Crystals that contain molybdenum compared by mean nearest-neighbour distance and density

Take 8 crystals that contain molybdenum. Their mean nearest-neighbour distance and density, as listed below, were obtained from LDA calculations in the unnamed plane-wave code. The mean atomic mass needs no calculation of this kind. You can read it off the formula.

```
crystal,mean nearest-neighbour distance (Å),density (g/cm³),mean atomic mass (u)
Ru3Mo (P6_3/mmc),2.6493,12.24,99.79
HfW2MoN4 (Pm),2.1550,14.25,87.27
W2MoN3 (Immm),2.1102,14.33,84.28
Mo2C (Pbcn),2.0751,9.40,67.97
TiMoPb2O6 (I4/m),2.1034,9.06,65.42
Nb2MoN3 (Immm),2.1499,8.85,53.96
MoO3 (ReO3 type),1.8821,4.48,35.99
V3MoO8 (Cm),1.7974,4.75,31.40
```

W2MoN3 has the highest density here, 14.33 g/cm³. MoO3 has the lowest, 4.48 g/cm³. The density and the mean atomic mass tend to move together. A higher density usually comes with a higher mean atomic mass. There can be exceptions. Not every pair follows this. For W2MoN3, the density is 14.33 g/cm³, above the 12.24 g/cm³ of Ru3Mo. But the mean atomic mass of W2MoN3 is 84.28 u, which is lower than the 99.79 u of Ru3Mo. Ru3Mo has the heavier atoms, yet it is less dense than W2MoN3. The reason is that its atoms take up more room. Its volume per atom is 13.539 Å³, against 9.765 Å³ for W2MoN3. Density is mean atomic mass over volume per atom. So the extra volume outweighs the extra mass.